The band gap and extinction coefficient at 193 nm of 15 crystals that contain indium were calculated with r2SCAN, using VASP 6.6.1, and are collected in the table. The mean atomic mass requires no calculation, since it is fixed by the chemical formula.

\begin{tabular}{lrrrr}
\hline
crystal & structure & band gap (eV) & mean atomic mass (u) & extinction coefficient at 193 nm \\
\hline
ZnIn2SnSb4 & Amm2 & 0.00 & 113 & 2.067 \\
In8AgAu & C222 & 0.00 & 122 & 1.692 \\
Ga3InS6 & P1 & 2.28 & 52 & 1.730 \\
Mn4In5Ni & P4/mmm & 0.00 & 85 & 2.352 \\
GaInCuO4 & R3m & 0.00 & 45 & 0.511 \\
VIn3O6 & R3 & 0.17 & 49 & 1.228 \\
Sc2In2As3F3 & C2 & 0.52 & 60 & 1.419 \\
GaInS3 & Cc & 1.82 & 56 & 1.697 \\
Ga4InAg3S8 & P4/m & 0.51 & 61 & 1.721 \\
ZnGa2In2CdO8 & Pm & 1.41 & 48 & 0.559 \\
GaIn3S6 & P1 & 1.65 & 61 & 1.619 \\
AlGa4In3Sb8 & Pm & 0.00 & 102 & 2.192 \\
MgZnGa2In2O8 & Pm & 2.15 & 42 & 0.496 \\
Sc2In2N3F3 & C2 & 2.14 & 42 & 1.292 \\
In3Fe & P4\_2/mnm & 0.37 & 100 & 2.365 \\
\hline
\end{tabular}

The extinction coefficient at 193 nm ranges from 0.496 for MgZnGa2In2O8 to 2.365 for In3Fe. Crystals with a higher extinction coefficient at 193 nm tend to have a higher mean atomic mass. Mn4In5Ni and In8AgAu run counter to this trend. The extinction coefficient at 193 nm is 2.352 for Mn4In5Ni and 1.692 for In8AgAu, whereas the mean atomic mass is 85 u and 122 u, so that the mean atomic mass of Mn4In5Ni is lower despite its higher extinction coefficient at 193 nm. The mean extinction coefficient at 193 nm is 0.699 among the 4 crystals that contain oxygen and 1.831 among the remainder.